# Crystals that contain gallium: effective hole mass and minimum direct gap

This table lists the effective hole mass and minimum direct gap of 11 crystals that contain gallium. All values were calculated with r2SCAN+D3(BJ)-ATM in the unnamed code.

```
crystal      structure  hole mass (mₑ)  minimum direct gap (eV)
GaIn5N6           P31m            0.13                     0.32
GaInS2             R3m            0.42                     1.49
Al2Ga4As3P3         P1            0.23                     1.88
GaInTe2         P6_3mc            0.20                     0.70
Ga2In2Se3S        P3m1            0.31                     1.13
LiGaSe2          I-42d            0.49                     2.76
YAlGaInO6           R3            2.27                     3.61
GaInF6             R-3            3.09                     5.63
Ga2Tl2Se3S        P3m1            0.19                     0.46
GaInS2           P-6m2            0.52                     1.57
GaS           P6_3/mmc            0.50                     2.28
```

Of the crystals listed, GaInF6 has the largest minimum direct gap (5.63 eV) and GaIn5N6 the smallest (0.32 eV). Across the table, a larger effective hole mass tends to go with a larger minimum direct gap. Compare GaInS2 (R3m) with Al2Ga4As3P3. Although GaInS2 (R3m) has the larger effective hole mass (0.42 mₑ, against 0.23 mₑ), its minimum direct gap of 1.49 eV is smaller than the 1.88 eV of Al2Ga4As3P3.